Calculations with LDA in VASP gave the minimum direct gap and mean nearest-neighbour distance of the 16 films that contain magnesium listed here.

| crystal | crystal structure | film | minimum direct gap (eV) | mean nearest-neighbour distance (Å) |
|---|---|---|---|---|
| MgCdTe2(11-20) | P3m1 | 9.1 Å | 2.0 | 2.727 |
| MgTe(10-10) | wurtzite | 11.9 Å | 2.4 | 2.716 |
| Mg4SiGe(101) | P4/mmm | 14.5 Å | 0.4 | 2.691 |
| MgSe(001) | rock salt | 5.4 Å | 2.5 | 2.611 |
| MgSnSeS(11-20) | R3m | 3.9 Å | 2.4 | 2.484 |
| Mg3ZnS4(110) | P4/mmm | 5.1 Å | 2.4 | 2.462 |
| Mg2SeS(11-20) | R3m | 6.1 Å | 2.7 | 2.402 |
| MgS(10-10) | P6_3mc | 6.9 Å | 3.0 | 2.354 |
| MgZn2S3(010) | Cm | 5.7 Å | 2.5 | 2.274 |
| MgO(001) | rock salt | 4.2 Å | 3.5 | 2.082 |
| Mg4ZnO5(001) | Immm | 14.8 Å | 2.0 | 2.042 |
| Mg3ZnO4(11-20) | P3m1 | 6.4 Å | 2.4 | 1.895 |
| MgF2(001) | rutile | 7.5 Å | 6.0 | 1.893 |
| MgZnO2(010) | Cm | 6.5 Å | 2.1 | 1.889 |
| MgGeN2(100) | Pna2_1 | 10.9 Å | 1.5 | 1.853 |
| MgTi2O5(001) | Cmcm | 14.8 Å | 2.6 | 1.846 |

No clear relation between mean nearest-neighbour distance and minimum direct gap was seen in this table. MgCdTe2(11-20) had the largest mean nearest-neighbour distance in the table (2.727 Å), and MgTi2O5(001) had the smallest mean nearest-neighbour distance (1.846 Å).